For 16 crystals that contain iron, the formation energy, maximum atomic spin moment and mean nearest-neighbour distance were obtained from r2SCAN calculations carried out in VASP 6.6.1, and the results are compiled below.

| crystal | formation energy (eV/atom) | max. spin moment of an atom (μB) | mean nearest-neighbour distance (Å) |
|---|---|---|---|
| FeRu7 (Fm-3m) | 0.154 | 2.755 | 2.67 |
| MnFe3 (Cu3Au type) | 0.123 | 3.593 | 2.62 |
| LaFe5 (P6/mmm) | 0.114 | 2.729 | 2.58 |
| FeTe (NiAs type) | 0.091 | 2.846 | 2.66 |
| Fe2Ni (CdI2 type) | 0.024 | 2.851 | 2.50 |
| FeNi (WC type) | 0.015 | 2.764 | 2.49 |
| Mn4Fe8CoNi3 (I4mm) | -0.055 | 3.439 | 2.47 |
| ZnFe6Si (R-3m) | -0.061 | 2.625 | 2.44 |
| FeNi3 (I4/mmm) | -0.117 | 3.132 | 2.47 |
| Al3Fe4 (I4/mmm) | -0.204 | 2.605 | 2.50 |
| Al3Fe2 (I4/mmm) | -0.206 | 0.034 | 2.43 |
| FeCoPdPt (Pmmm) | -0.209 | 3.334 | 2.65 |
| MnFeAs (P-62m) | -0.228 | 3.489 | 2.43 |
| CdFe2O4 (I4_1/amd) | -1.527 | 4.080 | 2.05 |
| AlGaFe4O8 (F-43m) | -1.980 | 3.921 | 1.89 |
| La3Al2FeO9 (Cmmm) | -3.359 | 4.125 | 2.04 |

Crystals with a higher formation energy tend to show a larger mean nearest-neighbour distance as well. An exception is provided by FeNi and FeCoPdPt: FeNi has the higher formation energy (0.015 eV/atom against -0.209 eV/atom), yet its mean nearest-neighbour distance is smaller (2.49 Å against 2.65 Å). With 0.154 eV/atom, the formation energy of FeRu7 is the highest in the set. The lowest formation energy, -3.359 eV/atom, is calculated for La3Al2FeO9. Calculations of this kind do not indicate whether all of the listed crystals can be prepared, and some have been proposed only in theory.